Density and mean nearest-neighbour distance across crystals of three elements

This page lists the density and mean nearest-neighbour distance of 10 crystals of three elements. I calculated all values with PET-OMAD-S in UPET.

```
crystal   structure  density (g/cm³)  mean nearest-neighbour distance (Å)
KAuF4        I4/mcm              5.0                                 2.06
K2Ag4S3        C2/m              5.1                                 2.65
FeMoP          Pnma              8.6                                 2.27
NaLi3O2       Pn-3m              2.1                                 2.13
NbAlO4        P-4m2              5.2                                 1.90
Cu4Br3Cl      P-43m              5.3                                 2.34
CaAs2O6       P-31m              4.5                                 1.92
SiP2O7       P6_3/m              2.9                                 1.55
Nb2W2Mo        C2/m             13.3                                 2.72
MoSe2O9        Cmmm              4.2                                 1.81
```

Where the mean nearest-neighbour distance is larger, the density is usually higher too. One exception is NaLi3O2: its mean nearest-neighbour distance is larger than that of NbAlO4 (2.13 Å against 1.90 Å), yet its density is lower (2.1 g/cm³ against 5.2 g/cm³).